**Results for crystals of two elements: maximum zone-centre phonon frequency without LO shift and density**

The values below are maximum zone-centre phonon frequency without LO shift and density of 10 crystals of two elements, computed with LDA as implemented in GPAW 26.7.0.

```
crystal   structure  max. phonon at Γ, no LO shift (cm⁻¹)  density (g/cm³)
BP             Fmm2                                983.85            2.179
PtSn2      fluorite                                145.84           10.988
Al3Rh    Cu3Au type                                370.40            5.484
YN        rock salt                                189.81            6.144
LaZn      CsCl type                                125.15            7.009
Sc2Se3        P-3m1                                295.14            4.748
AgBr      rock salt                                 97.54            7.127
ScAu2        I4/mmm                                222.98           13.917
TiAs      rock salt                                287.24            6.225
MnAl      CsCl type                                353.40            5.662
```

The density ranges from 2.179 g/cm³ for BP to 13.917 g/cm³ for ScAu2. Where the density is higher, the maximum zone-centre phonon frequency without LO shift is usually lower. The tendency does not hold for ScAu2 and LaZn. With 13.917 g/cm³ against 7.009 g/cm³, ScAu2 leads in density, while its maximum zone-centre phonon frequency without LO shift of 222.98 cm⁻¹ is higher than the 125.15 cm⁻¹ of LaZn.